The table lists 9 crystals of three elements with their bulk modulus, mean nearest-neighbour distance and shear modulus. All values were calculated with MACE-MPA-0 in MACE.

| crystal | bulk modulus (GPa) | mean nearest-neighbour distance (Å) | shear modulus (GPa) |
|---|---|---|---|
| NaGaSi (P4/nmm) | 30.2 | 2.742 | 17.2 |
| NaV2S4 (P2/m) | 35.3 | 2.443 | 19.2 |
| AlGaS3 (R-3c) | 72.3 | 2.274 | 30.2 |
| ZrPb2O6 (P-3m1) | 85.7 | 2.272 | 46.9 |
| CaZnO2 (Cm) | 92.6 | 2.054 | 30.7 |
| LiAl2Co (Heusler) | 104.7 | 2.527 | 70.6 |
| AlFe6Ge2 (P-62m) | 150.6 | 2.464 | 35.0 |
| Fe3Ni2Pt (C2/m) | 180.1 | 2.543 | 73.5 |
| Co2PtRh (R-3m) | 227.7 | 2.624 | 112.2 |

Knowing the bulk modulus of a crystal here does not help to guess its mean nearest-neighbour distance. NaGaSi has the largest mean nearest-neighbour distance in the table, at 2.742 Å. CaZnO2 has the smallest mean nearest-neighbour distance, at 2.054 Å.